## Table of volumes per atom for crystals of three elements

For 11 crystals of three elements, the table gives the volumes per atom as calculated with PBE in CP2K. Only the mean atomic mass is taken directly from the formula. PBE usually gives volumes slightly larger than measured, and so densities slightly too low.

```
crystal   structure  mean atomic mass (u)  volume per atom (Å³)
Mg3NiC4        Immm                  22.5                11.109
Li2PdO2        Immm                  30.5                10.840
CaMg2As2      P-3m1                  47.7                24.144
Zn2CdO3      P6_3mc                  48.5                13.866
Cu2SeS3          Pm                  50.4                17.739
NiPdGe     P6_3/mmc                  79.2                14.072
W2Si3Ge        P4mm                  87.4                14.087
HfSiGe2        P3m1                  88.0                25.437
NbRu2Mo        P4mm                  97.7                15.861
Sn5Te4S      I4/mmm                 113.6                31.961
GaPt2Sb      Pmn2_1                 145.4                18.751
```

- The volume per atom and the mean atomic mass tend to increase together across the table.
- The tendency does not hold for CaMg2As2 and W2Si3Ge: the volume per atom of CaMg2As2 is larger (24.144 Å³ against 14.087 Å³), but its mean atomic mass, 47.7 u, is lower than that of W2Si3Ge, 87.4 u.
- The volume per atom of Sn5Te4S, 31.961 Å³, is the largest in the table, and that of Li2PdO2, 10.840 Å³, is the smallest.